This table holds 9 films with (010) faces. For each one it gives the density of states near the Fermi level, mean nearest-neighbour distance and surface energy, as calculated with PBE in GPAW 26.7.0.

```
crystal       crystal structure   film  DOS within 0.2 eV of the Fermi level (states/eV per atom)  mean nearest-neighbour distance (Å)  surface energy (J/m²)
PdTeSe(010)              P2_1/c  6.4 Å                                                      0.489                               2.6028                   0.28
NaLaGa8(010)               C2/m  8.9 Å                                                      0.393                               2.7593                   0.63
TiTaSi2(010)               Immm  9.1 Å                                                      0.638                               2.5892                   1.37
PdPtSi2(010)             P2_1/m  7.2 Å                                                      0.367                               2.4040                   1.38
Ni2SiGe(010)             Pmn2_1  5.4 Å                                                      0.807                               2.3547                   1.60
Zr2SiGe(010)             P2_1/m  7.7 Å                                                      0.517                               2.6037                   1.64
CoWP(010)                  Pnma  7.5 Å                                                      0.986                               2.2983                   2.50
TiRe(010)                  Cmmm  9.1 Å                                                      1.228                               2.6400                   2.51
TaNbAsP(010)               Imm2  5.2 Å                                                      0.990                               2.5074                   2.54
```

Crystals with a higher surface energy mostly have a higher density of states near the Fermi level as well. There are exceptions. Among the departures from this tendency is PdPtSi2(010). Its surface energy of 1.38 J/m² exceeds the 0.28 J/m² of PdTeSe(010), whereas its density of states near the Fermi level (0.367 states/eV per atom) is lower than the 0.489 states/eV per atom found for PdTeSe(010). The surface energy is highest for TaNbAsP(010) (2.54 J/m²) and lowest for PdTeSe(010) (0.28 J/m²).